## Crystals of space group R-3m that contain oxygen compared by exciton binding energy and refractive index at 589 nm with excitons

The following table brings together 8 crystals of space group R-3m that contain oxygen, with exciton binding energy and refractive index at 589 nm with excitons for each, as calculated with HSE06+BSE in the program VASP. The crystal structures used here had previously been brought to equilibrium with r2SCAN.

| crystal | binding energy of the lowest direct exciton (eV) | refractive index at 589 nm, with excitons |
|---|---|---|
| Mg3ZnSi2O8 | 0.637 | 1.754 |
| LiAlO2 | 0.686 | 1.794 |
| Ba3P2O8 | 0.812 | 1.861 |
| Ba3As2O8 | 1.087 | 1.908 |
| Ba3Nb2O8 | 1.219 | 1.994 |
| NaYO2 | 0.846 | 2.003 |
| YCuO2 | 0.939 | 2.351 |
| YAgO2 | 0.599 | 2.366 |

Comparing the refractive index at 589 nm with excitons with the exciton binding energy reveals no obvious pattern among these crystals. Among the 3 entries that contain barium, the mean exciton binding energy is 1.039 eV, while for the others it is 0.741 eV. The exciton binding energy spans a range from 0.599 eV for YAgO2 up to 1.219 eV for Ba3Nb2O8.